# Table of densities of states near the Fermi level for crystals of space group Pmm2 that contain nitrogen

For 7 crystals of space group Pmm2 that contain nitrogen, I calculated the densities of states near the Fermi level with LDA as implemented in Quantum ESPRESSO 7.5. The results are collected in the following table. All calculations used structures that had previously been relaxed with PBE. The mean atomic mass follows from the formula alone and is not a result of the calculations.

| crystal | DOS within 0.2 eV of the Fermi level (states/eV per atom) | mean atomic mass (u) |
|---|---|---|
| TaNb3N4 | 0.21 | 64.5 |
| RuWCN | 0.79 | 77.7 |
| TaWN2 | 0.40 | 98.2 |
| Hf2Ti2CN3 | 0.37 | 63.3 |
| VWCN | 0.14 | 65.2 |
| TaWCN | 0.09 | 97.7 |
| NbWCN | 0.13 | 75.7 |

The lowest density of states near the Fermi level in this set is that of TaWCN (0.09 states/eV per atom), and the highest is that of RuWCN (0.79 states/eV per atom). I could not identify a clear trend linking the densities of states near the Fermi level to the mean atomic masses in this set.